Using UPET at the PET-OMat-S level, the density and mean nearest-neighbour distance were worked out for 11 crystals that contain antimony, as the table shows. The average atomic mass came from the formula alone, not from the calculations.

```
crystal       structure  mean atomic mass (u)  density (g/cm³)  mean nearest-neighbour distance (Å)
RuSbO3             P4mm                  54.2             7.01                               2.0595
InSb3Se2O4         Amm2                  70.2             6.73                               2.3714
FeCoSb4            P2/m                 100.3             8.18                               2.5576
Ga3Sb2As          I-4m2                  87.9             5.24                               2.6080
AlGa5Sb6           P3m1                  92.2             5.09                               2.6904
Sr4Sn2BiSbP4       I4mm                  86.9             4.85                               2.6905
In8Sb7As             R3                 115.4             5.95                               2.8226
LiSbTe2             R3m                  96.0             4.30                               2.8309
GaSb          rock salt                  95.7             6.59                               2.8892
BiSb             P2_1/m                 165.4             7.88                               2.9971
Ba4BiSb            I4mm                 146.7             5.36                               3.6040
```

The mean nearest-neighbour distance and the mean atomic mass tended to go up together in this table. One exception was Sr4Sn2BiSbP4 compared with FeCoSb4. Its mean nearest-neighbour distance was larger, at 2.6905 Å versus 2.5576 Å, but its mean atomic mass, at 86.9 u, was lower than the 100.3 u of FeCoSb4. A similar departure appeared when GaSb was set beside In8Sb7As. Although the mean nearest-neighbour distance of GaSb was larger, at 2.8892 Å to 2.8226 Å, its mean atomic mass was lower, at 95.7 u against 115.4 u. The largest mean nearest-neighbour distance belonged to Ba4BiSb (3.6040 Å), the smallest to RuSbO3 (2.0595 Å).